Calculated density, minimum direct gap and volume per atom of crystals of two elements

For 14 crystals of two elements, the density, minimum direct gap and volume per atom were calculated with rMS-RPBEl in VASP and are given in the table. The mean atomic mass is not a result of the calculations but follows from the formula.

| crystal | structure | mean atomic mass (u) | density (g/cm³) | minimum direct gap (eV) | volume per atom (Å³) |
|---|---|---|---|---|---|
| AlN | wurtzite | 20.5 | 3.202 | 4.38 | 10.63 |
| GaN | zinc blende | 41.9 | 6.041 | 1.72 | 11.51 |
| ZrO2 | P4_2/nmc | 41.1 | 5.880 | 4.46 | 11.60 |
| ZrO2 | P2_1/c | 41.1 | 5.659 | 4.02 | 12.05 |
| TeO3 | R-3c | 43.9 | 5.987 | 1.41 | 12.18 |
| SiO2 | P4_12_12 | 20.0 | 2.103 | 6.23 | 15.82 |
| TiS2 | Pca2_1 | 37.3 | 3.507 | 0.67 | 17.67 |
| HfS2 | Pca2_1 | 80.9 | 6.763 | 1.70 | 19.86 |
| ZrS2 | Pca2_1 | 51.8 | 4.202 | 1.46 | 20.47 |
| Mg2Ge | antifluorite | 40.4 | 3.018 | 1.17 | 22.24 |
| Au2S | Pn-3m | 142.0 | 9.554 | 2.24 | 24.68 |
| SiSn | zinc blende | 73.4 | 4.405 | 0.88 | 27.67 |
| ZnTe | zinc blende | 96.5 | 5.495 | 1.34 | 29.16 |
| CdTe | zinc blende | 120.0 | 5.566 | 0.85 | 35.80 |

In general, the mean atomic mass is higher where the density is higher. Compared with ZnTe, GaN goes against the tendency. Its density is higher (6.041 g/cm³ against 5.495 g/cm³), but its mean atomic mass is lower (41.9 u against 96.5 u). The lower density of ZnTe does not come from lighter atoms, since its atoms are the heavier ones. It comes from the room they take up. The volume per atom is 29.16 Å³ for ZnTe and 11.51 Å³ for GaN. Since density is mass over volume per atom, this settles the comparison. The density ranges from 2.103 g/cm³ for SiO2 to 9.554 g/cm³ for Au2S. The series TiS2 3.507 g/cm³, ZrS2 4.202 g/cm³, HfS2 6.763 g/cm³ shows a density that rises with every step down the group. The density is almost equal for ZrO2 (P2_1/c) and CdTe, at 5.659 g/cm³ and 5.566 g/cm³. Their mean atomic masses differ clearly, at 41.1 u and 120.0 u.